Results for point defects in crystals that contain gold: distance to the site's neighbours and change in volume per atom

For 16 point defects in crystals that contain gold, distance to the site's neighbours and change in volume per atom were calculated with PET-OMat-S in UPET 0.3.1 and are tabulated below.

```
crystal     crystal structure                                            defect  mean distance to neighbours (Å)  change in volume (%)
Li2AuP               P6_3/mmc                                            25% Mg                            2.569                   1.4
Au4Ru                    R-3m  25% Pt, +1.5% biaxial strain in the (0001) plane                            2.872                   0.5
LaAuSn                 P6_3mc  25% Li, +1.2% biaxial strain in the (0001) plane                            3.092                   0.2
AlAuO2                   R-3m                         F-doped, cell of 28 atoms                            2.126                   1.4
Au2PdSn3                 R-3c                        Ni-doped, cell of 24 atoms                            2.739                  -1.4
KAuCl4                 P2_1/c                        Zn-doped, cell of 24 atoms                            2.320                  -2.1
LaAuO2               P6_3/mmc                                          12.5% Cd                            2.434                  -1.3
LiAuO                  I4/mmm                                            25% Pb                            2.528                  16.1
AuSbTe2                   R3m                        Co-doped, cell of 28 atoms                            2.545                  -0.6
MgAu2Sn2Pb                R3m                        Bi-doped, cell of 24 atoms                            3.288                   0.0
Al2Au            antifluorite                        Zn-doped, cell of 24 atoms                            2.612                  -0.4
AgAu                     R-3m                                            25% Zn                            2.912                  -2.1
Nb3Au2                 I4/mmm                        Ti-doped, cell of 25 atoms                            3.045                  -0.3
AuPt3                    Cmmm                                          4.17% Ag                            2.854                   0.4
Be5Au                   F-43m                                             5% Si                            2.226                   4.0
NbAu2                  P6/mmm                                          8.33% Pt                            2.860                  -0.6
```

Values of distance to the site's neighbours run from 2.126 Å (F-doped AlAuO2) up to 3.288 Å (Bi-doped MgAu2Sn2Pb). In this set, the change in volume per atom does not follow the distance to the site's neighbours in any clear way. Li2AuP with 25% Mg and LiAuO with 25% Pb have nearly the same distance to the site's neighbours (2.569 Å, 2.528 Å) but clearly different changes in volume per atom (1.4 %, 16.1 %). Mean distance to the site's neighbours: 3.040 Å for the 3 crystals that contain tin, 2.608 Å for the others.